Given: the formation energy, band gap on the k-point mesh and maximum atomic spin moment of 10 crystals that contain cobalt, as calculated with PBE+U in VASP. Zero stands for any gap under 0.1 eV. The mean atomic mass follows directly from the formula and is not a calculated value.

\begin{tabular}{lrrrrr}
\hline
crystal & structure & formation energy (eV/atom) & gap on the k-point mesh (eV) & mean atomic mass (u) & max. spin moment of an atom (μB) \\
\hline
Ca2Co2O5 & Cc & -2.232 & 1.2 & 30.89 & 2.94 \\
Mn4Co3O8 & C2/m & -1.687 & 1.1 & 34.97 & 4.57 \\
NaLaCo2F8 & I422 & -3.133 & 3.1 & 35.98 & 2.79 \\
K2CdCoF6 & C2 & -2.673 & 2.8 & 36.35 & 2.80 \\
RbZrCoF7 & Cmcm & -3.402 & 3.2 & 36.86 & 2.80 \\
CsV2CoO7 & P2/c & -2.111 & 1.9 & 36.88 & 0.00 \\
Sr2LiCo3O6 & Fmmm & -1.977 & 0.9 & 37.91 & 1.56 \\
Sr2Co3O5 & C2/m & -1.939 & 1.3 & 43.20 & 2.60 \\
CoAgAsO4 & P2\_1/c & -1.352 & 1.2 & 43.67 & 2.71 \\
Ba2Co2CuO5 & Immm & -1.872 & 0.2 & 53.61 & 2.58 \\
\hline
\end{tabular}

The largest maximum atomic spin moment belongs to Mn4Co3O8, at 4.57 μB, and the smallest maximum atomic spin moment to CsV2CoO7, at 0.00 μB. Crystals with a larger maximum atomic spin moment mostly have a lower mean atomic mass. CoAgAsO4 and CsV2CoO7 go against it. Although the maximum atomic spin moment of CoAgAsO4 (2.71 μB) is larger than that of CsV2CoO7 (0.00 μB), its mean atomic mass (43.67 u) is higher than the 36.88 u of CsV2CoO7. Compare Sr2Co3O5 (maximum atomic spin moment 2.60 μB, mean atomic mass 43.20 u) with Ba2Co2CuO5 (maximum atomic spin moment 2.58 μB, mean atomic mass 53.61 u): close in maximum atomic spin moment, clearly apart in mean atomic mass.